The table covers 10 crystals of space group Imm2. Its columns give the volume per atom, density and density of states near the Fermi level, as calculated with PBE in GPAW. The mean atomic mass comes from the formula alone, not from the calculations.

\begin{tabular}{lrrrr}
\hline
crystal & mean atomic mass (u) & volume per atom (Å³) & density (g/cm³) & DOS within 0.2 eV of the Fermi level (states/eV per atom) \\
\hline
ZrHf2Ti2N5 & 61 & 11.07 & 9.2 & 0.4 \\
Al3WN2 & 49 & 11.60 & 7.0 & 0.5 \\
ZrHf4C2N3 & 87 & 12.21 & 11.9 & 0.3 \\
Ge2C & 52 & 15.50 & 5.6 & 0.1 \\
AlWMo & 102 & 15.71 & 10.8 & 0.6 \\
Si3Ge2C & 40 & 17.42 & 3.8 & 0.1 \\
ScZr3Si4 & 54 & 17.75 & 5.0 & 0.4 \\
KInCuS3 & 52 & 22.14 & 3.9 & 0.4 \\
SrAl2Ga2 & 56 & 22.18 & 4.2 & 0.2 \\
TiSnAs2Te2 & 95 & 24.00 & 6.6 & 0.6 \\
\hline
\end{tabular}

The lowest density is found for Si3Ge2C, with 3.8 g/cm³. The highest is found for ZrHf4C2N3, with 11.9 g/cm³. The table shows a tendency. The higher the density, the higher the mean atomic mass, in most cases. The tendency does not hold for Al3WN2 and SrAl2Ga2. The density of Al3WN2 is higher: 7.0 g/cm³ against 4.2 g/cm³. But its mean atomic mass is lower: 49 u against 56 u. The density of SrAl2Ga2 is below that of Al3WN2, even though SrAl2Ga2 has the heavier atoms. This follows from the volume per atom. For SrAl2Ga2 it is 22.18 Å³, and for Al3WN2 it is 11.60 Å³. The larger volume more than makes up for the higher mass.